# Table of mean nearest-neighbour distances, crystals of space group Im-3m that contain copper

For 10 crystals of space group Im-3m that contain copper, the mean nearest-neighbour distances were calculated in VASP with PBE. The results are tabulated here. The mean atomic mass requires no calculation beyond the formula.

\begin{tabular}{lrr}
\hline
crystal & mean nearest-neighbour distance (Å) & mean atomic mass (u) \\
\hline
Zn4Cr3Cu & 2.638 & 60.13 \\
Al12Cu3Pt & 2.756 & 44.34 \\
Al4Ni3Cu & 2.523 & 43.44 \\
Al4NiCu3 & 2.563 & 44.66 \\
Zn4Fe3Cu & 2.560 & 61.58 \\
NiCu7 & 2.489 & 62.94 \\
Mn3Zn4Cu & 2.607 & 61.23 \\
Al12CuPt3 & 2.757 & 60.79 \\
Y3ScCu4 & 2.971 & 70.73 \\
Zn4CuRe3 & 2.627 & 110.46 \\
\hline
\end{tabular}

The largest mean nearest-neighbour distance belongs to Y3ScCu4, at 2.971 Å. The smallest mean nearest-neighbour distance belongs to NiCu7, at 2.489 Å. In this set, the mean nearest-neighbour distance is no guide to the mean atomic mass. Although Zn4Cr3Cu and Zn4CuRe3 are close in mean nearest-neighbour distance (2.638 Å and 2.627 Å), the mean atomic mass of Zn4Cr3Cu is 60.13 u and that of Zn4CuRe3 is 110.46 u.